On the formation energy and density of states near the Fermi level of crystals of space group P-6m2

In this section we turn to 7 crystals of space group P-6m2, whose formation energy and density of states near the Fermi level were calculated with PBEsol using Quantum ESPRESSO and are set out in the table below. The column of mean atomic masses is derived from the formulae and does not depend on the calculations.

| crystal | mean atomic mass (u) | formation energy (eV/atom) | DOS within 0.2 eV of the Fermi level (states/eV per atom) |
|---|---|---|---|
| Ti2Te2O | 73.39 | -1.281 | 0.91 |
| Nb2WCN2 | 68.28 | -0.772 | 0.27 |
| Al3Ru | 45.50 | -0.188 | 0.58 |
| MgBC | 15.71 | -0.011 | 0.17 |
| Cu6PtIr | 96.07 | 0.028 | 0.63 |
| AlSi3 | 27.81 | 0.283 | 0.38 |
| Ag6AsN | 92.02 | 0.558 | 0.41 |

The density of states near the Fermi level and the formation energy of these crystals do not appear to be related in any clear way.